All values below are calculated results, not measurements: lattice parameter a, maximum zone-centre phonon frequency without LO shift and formation energy of 7 crystals of the WC type, obtained with MACE-MPA-0 using MACE.

```json
[
  {"crystal": "MnNi", "a (Å)": 2.49, "max. phonon at Γ, no LO shift (cm⁻¹)": 247.2, "formation energy (eV/atom)": 0.055},
  {"crystal": "CoPd", "a (Å)": 2.70, "max. phonon at Γ, no LO shift (cm⁻¹)": 225.9, "formation energy (eV/atom)": 0.103},
  {"crystal": "HfAl", "a (Å)": 3.09, "max. phonon at Γ, no LO shift (cm⁻¹)": 201.8, "formation energy (eV/atom)": -0.218},
  {"crystal": "NbCu", "a (Å)": 2.81, "max. phonon at Γ, no LO shift (cm⁻¹)": 193.4, "formation energy (eV/atom)": 0.307},
  {"crystal": "CoAg", "a (Å)": 2.72, "max. phonon at Γ, no LO shift (cm⁻¹)": 188.6, "formation energy (eV/atom)": 0.453},
  {"crystal": "AgMo", "a (Å)": 2.78, "max. phonon at Γ, no LO shift (cm⁻¹)": 155.1, "formation energy (eV/atom)": 0.548},
  {"crystal": "YTe", "a (Å)": 4.11, "max. phonon at Γ, no LO shift (cm⁻¹)": 145.4, "formation energy (eV/atom)": -1.358}
]
```

Lattice parameter a ranges from 2.49 Å for MnNi to 4.11 Å for YTe. As maximum zone-centre phonon frequency without LO shift goes up, lattice parameter a mostly goes down: entries with a higher maximum zone-centre phonon frequency without LO shift usually show a smaller lattice parameter a. The tendency breaks for HfAl and CoAg. Although the maximum zone-centre phonon frequency without LO shift of HfAl (201.8 cm⁻¹) is higher than that of CoAg (188.6 cm⁻¹), the lattice parameter a of HfAl (3.09 Å) is larger than that of CoAg (2.72 Å).